# Point defects in crystals that contain nitrogen and their density of states near the Fermi level and defect formation energy

Below, 9 point defects in crystals that contain nitrogen are listed together with their density of states near the Fermi level and defect formation energy. All values were computed in VASP with PBEsol.

| crystal | crystal structure | defect | DOS within 0.4 eV of the Fermi level (states/eV per atom) | defect formation energy (eV) |
|---|---|---|---|---|
| Zr2HfTiN4 | I4/mmm | N vacancy (next to 2 Hf, 2 Ti and 2 Zr), cell of 31 atoms | 0.382 | 3.3 |
| ZrTiN2 | R-3m | Ti vacancy, cell of 27 atoms | 0.282 | 3.5 |
| Cu2NF | P-4m2 | N vacancy, cell of 31 atoms | 0.360 | -1.2 |
| TiNb4CN4 | C2/m | C interstitial, cell of 31 atoms | 0.380 | 4.4 |
| ZrNbN2 | P-6m2 | N interstitial, cell of 37 atoms | 0.347 | 3.3 |
| AlIn3SbN3 | Pmm2 | Sb-on-Al antisite, cell of 32 atoms | 0.150 | 2.0 |
| Ti5NbN6 | C2/m | Nb-on-Ti antisite (site 1 of 3), cell of 36 atoms | 0.419 | 1.4 |
| Ti7NbN8 | C2/m | Ti vacancy (site 2 of 4), cell of 31 atoms | 0.379 | 3.7 |
| Zr2Ti3N5 | R-3m | Ti vacancy (site 1 of 2), cell of 39 atoms | 0.347 | 4.1 |

No clear relation between defect formation energy and density of states near the Fermi level is apparent in this table. No crystal in the table exceeds the defect formation energy of the C interstitial in TiNb4CN4 (4.4 eV), and none falls below that of the N vacancy in Cu2NF (-1.2 eV).

All defects considered are neutral. Their energies are given for exchange of atoms with the pure elements.